Here are 11 crystals that contain hafnium with their volume per atom and formation energy, calculated with PET-OMAD-S using UPET 0.3.1. As for the mean atomic mass, that is taken from the formula rather than calculated.

| crystal | volume per atom (Å³) | formation energy (eV/atom) | mean atomic mass (u) |
|---|---|---|---|
| Hf3TiC4 (Pm-3m) | 11.7 | −0.95 | 78.92 |
| Hf2Au (I4/mmm) | 19.8 | −0.45 | 184.65 |
| ZrHf5 (P-6m2) | 21.6 | 0.01 | 163.95 |
| HfTi3C4 (P-43m) | 13.5 | −0.13 | 46.27 |
| Hf5NbAl2C4 (P3m1) | 14.7 | −0.81 | 90.61 |
| HfNbSi4 (Amm2) | 15.2 | −0.60 | 63.96 |
| Hf2TiN3 (P2/m) | 10.7 | −1.93 | 74.48 |
| Hf3W3C5N (P31m) | 11.3 | −0.41 | 96.75 |
| Zr2Hf2C3N (I4/mmm) | 12.2 | −1.28 | 73.68 |
| Zr2HfC2N (P3m1) | 12.3 | −1.35 | 66.49 |
| HfNb3N4 (R-3m) | 10.7 | −1.37 | 64.15 |

- A mean volume per atom of 11.4 Å³ holds for the 5 crystals that contain nitrogen, compared with 16.1 Å³ for the others.
- There is a tendency for a higher formation energy to come with a larger volume per atom.
- Hf3W3C5N and Hf5NbAl2C4 go the other way. The formation energy is −0.41 eV/atom for Hf3W3C5N and −0.81 eV/atom for Hf5NbAl2C4, so higher for Hf3W3C5N, but the volume per atom of Hf3W3C5N is smaller, 11.3 Å³ against 14.7 Å³.
- Likewise, Hf3TiC4 has a higher formation energy than Zr2HfC2N, −0.95 eV/atom against −1.35 eV/atom, but a smaller volume per atom, 11.7 Å³ against 12.3 Å³.